The table below gives the band gap and lattice parameter a of 14 crystals of space group P-43m that contain tellurium, which I calculated with PBEsol in Quantum ESPRESSO 7.5. Unlike the other columns, the mean atomic mass is fixed by the formula.

```
crystal     mean atomic mass (u)  band gap (eV)  a (Å)
Na3CaYTe4                     79            2.2  6.959
NaLiZn3Te4                    82            1.3  6.240
Na2Zn3Te4                     84            0.9  6.428
Zn4Te3S                       85            1.0  5.891
MgZn3Te4                      91            1.3  6.163
VCu3Te4                       94            0.5  5.809
Zn3CdTe4                     102            1.0  6.180
MgCd3Te4                     109            1.0  6.486
CdSn3Te4                     122            0.0  6.936
Hg4TeS3                      128            0.0  6.048
MgHg3Te4                     142            0.0  6.507
Hg4TeSe3                     146            0.0  6.237
CdHg3Te4                     153            0.0  6.513
Hg3PbTe4                     165            0.0  6.702
```

The lattice parameter a ranges from 5.809 Å for VCu3Te4 to 6.959 Å for Na3CaYTe4. The mean atomic mass and the lattice parameter a do not follow each other in any clear way here.